We calculated the maximum atomic spin moments of 13 crystals that contain tellurium with PBE in CP2K 2026.2. The table collects the results. Prior to these calculations, the structures were relaxed with PBE+D3(BJ). Mean atomic masses are obtained from the formulas alone and are not results of the calculations.

```
crystal      structure  max. spin moment of an atom (μB)  mean atomic mass (u)
ReWTeS3           P3m1                              0.31                    99
ReTeS            P-6m2                              0.37                   115
ReMoTe4          P-3m1                              0.68                   132
VW3Te4S4          P3m1                              0.89                   103
VTeSe              R3m                              1.14                    86
VTeSe            P-3m1                              1.14                    86
Ta3VTe8           P3m1                              1.14                   135
VWTe2Se2          P3m1                              1.16                   108
FeRuTeC         Pmn2_1                              1.57                    74
VPtTe2Se2           Pm                              1.59                   110
Hf3V2Te2Se8       P3m1                              1.76                   102
VSn2Te3Se3        P3m1                              2.04                   101
ZrHfVTe6            Cm                              2.06                   121
```

The mean atomic mass and the maximum atomic spin moment show no clear relation in this table.